# Band gaps for crystals that contain germanium

Below are the band gaps of 16 crystals that contain germanium, as calculated using PBEsol in GPAW 26.7.0. The crystal structures were relaxed beforehand with rev-vdW-DF2. The mean atomic mass column comes from the formula alone and involves no calculation. PBEsol generally underestimates band gaps relative to measurement.

<table>
<tr><th>crystal</th><th>mean atomic mass (u)</th><th>band gap (eV)</th></tr>
<tr><td>MgGe2SnTe5 (P3m1)</td><td>102.9</td><td>0.000</td></tr>
<tr><td>CuGeO2 (P4/nmm)</td><td>42.0</td><td>0.000</td></tr>
<tr><td>ScGe2SbTe5 (P3m1)</td><td>105.6</td><td>0.403</td></tr>
<tr><td>Y2Ge2O5 (P-3m1)</td><td>44.8</td><td>0.514</td></tr>
<tr><td>MgTi2GeO6 (R3)</td><td>28.9</td><td>1.598</td></tr>
<tr><td>Ge2BiSb3Te8 (Cm)</td><td>124.3</td><td>0.238</td></tr>
<tr><td>Ga2Ge2Te5 (P-3m1)</td><td>102.5</td><td>0.000</td></tr>
<tr><td>GeBiSbTe4 (C2/m)</td><td>130.5</td><td>0.302</td></tr>
<tr><td>SiGe3C2 (P3m1)</td><td>45.0</td><td>0.000</td></tr>
<tr><td>AlGe2SbSe5 (P3m1)</td><td>76.5</td><td>0.261</td></tr>
<tr><td>ZnGeSn2O4 (Cm)</td><td>54.9</td><td>1.246</td></tr>
<tr><td>Al2Ge2Te5 (P-3m1)</td><td>93.0</td><td>0.000</td></tr>
<tr><td>Hf4Ge3Sn2C3 (P3m1)</td><td>100.4</td><td>0.000</td></tr>
<tr><td>Si3GeSn2C4 (P3m1)</td><td>44.2</td><td>0.000</td></tr>
<tr><td>GeSnSe2 (P2_1/m)</td><td>87.3</td><td>0.493</td></tr>
<tr><td>GeO (Cmc2_1)</td><td>44.3</td><td>1.679</td></tr>
</table>

No clear trend links mean atomic mass with band gap across these crystals. The 5 crystals that contain oxygen have a mean band gap of 1.007 eV, against 0.154 eV for the remainder. Si3GeSn2C4 and GeO are almost level on mean atomic mass, at 44.2 u and 44.3 u, yet the band gap is 0.000 eV for the one and 1.679 eV for the other.